Using LDA in GPAW 26.7.0, we calculated the minimum direct gaps of 12 crystals that contain oxygen, and the results are collected in the table below. Before any of these values were calculated, the structures were relaxed using PBE+D3(BJ). The mean atomic mass is given by the formula of each crystal, not by the calculations. Not all of these crystals have necessarily been made, and calculations like these cannot show whether they can be. Some exist only in theory.

```
crystal    structure  minimum direct gap (eV)  mean atomic mass (u)
BNO2            Pmm2                     0.25                  14.2
AlOF            Pmmn                     5.36                  20.7
Al2SbAsO8       P222                     2.45                  31.6
ZnO         P4_2/mnm                     0.72                  40.7
HfTiGe2O8       Pmm2                     1.97                  41.6
NaNbSb2O6       P4mm                     1.17                  45.5
ZnSnO2          Imma                     1.59                  54.0
ZnSn3O4         Pmm2                     1.70                  60.7
HfSO           P-4m2                     1.63                  75.5
NbIBrO            C2                     0.63                  78.9
HgO             Pnma                     1.45                 108.3
BiIO          P4/nmm                     1.73                 117.3
```

AlOF has the largest minimum direct gap in the table, 5.36 eV, and BNO2 the smallest minimum direct gap, 0.25 eV. Knowing the minimum direct gap of a crystal in this table tells one little about its mean atomic mass. Although ZnSn3O4 and BiIO barely differ in minimum direct gap (1.70 eV and 1.73 eV), their mean atomic mass is clearly different (60.7 u and 117.3 u).